Computed minimum direct gaps of crystals of space group R3m

The following table covers 7 crystals of space group R3m. It shows their calculated minimum direct gaps, obtained with HSE06 in VASP. A different method, r2SCAN, was used to relax the structures first. Keep in mind that the mean atomic mass is fixed by the formula. It is not an outcome of the calculations.

```
crystal    minimum direct gap (eV)  mean atomic mass (u)
KLiNb2O6                       4.0                  32.8
B5As4P                         3.4                  38.5
Al5As4P                        2.9                  46.6
Ga4As3P                        1.6                  66.8
Ga5As4P                        1.6                  67.9
Al2In3As5                      1.0                  77.3
Tl3AsO3                        2.8                 105.2
```

The largest minimum direct gap in this set belongs to KLiNb2O6, and the smallest minimum direct gap belongs to Al2In3As5. Their values are 4.0 eV and 1.0 eV. Compare the columns for mean atomic mass and minimum direct gap. Where the mean atomic mass is higher, the minimum direct gap is mostly smaller. Tl3AsO3 and Ga4As3P go against this tendency. Tl3AsO3 has the higher mean atomic mass of the two (105.2 u and 66.8 u), but its minimum direct gap of 2.8 eV is larger than that of Ga4As3P, which is 1.6 eV. In B5As4P 3.4 eV, Al5As4P 2.9 eV, Ga5As4P 1.6 eV, a single element is swapped for the next member of its group. With each swap the minimum direct gap goes down.